Survey of volume per atom and maximum zone-centre phonon frequency without LO shift across crystals with the rock-salt structure

Listed below are 8 crystals with the rock-salt structure together with their volume per atom and maximum zone-centre phonon frequency without LO shift, each obtained from an r2SCAN+D3(BJ) calculation in VASP 6.6.1.

```
crystal  volume per atom (Å³)  max. phonon at Γ, no LO shift (cm⁻¹)
KI                      43.21                                   109
CsCl                    42.01                                   109
AgI                     27.94                                    66
AgBr                    23.60                                    92
AgCl                    20.78                                   129
KF                      18.46                                   206
SnC                     13.21                                   286
SiC                      8.07                                   429
```

The largest volume per atom in the table belongs to KI (43.21 Å³). The smallest volume per atom belongs to SiC (8.07 Å³). Crystals with a higher maximum zone-centre phonon frequency without LO shift tend, on the whole, to have a smaller volume per atom. KI and AgI illustrate an exception: the maximum zone-centre phonon frequency without LO shift of KI (109 cm⁻¹) is higher than that of AgI (66 cm⁻¹), but the volume per atom of KI (43.21 Å³) is larger than that of AgI (27.94 Å³). The volume per atom increases steadily through the series AgCl 20.78 Å³, AgBr 23.60 Å³, AgI 27.94 Å³, which differs only in one element taken from successive rows of the same group.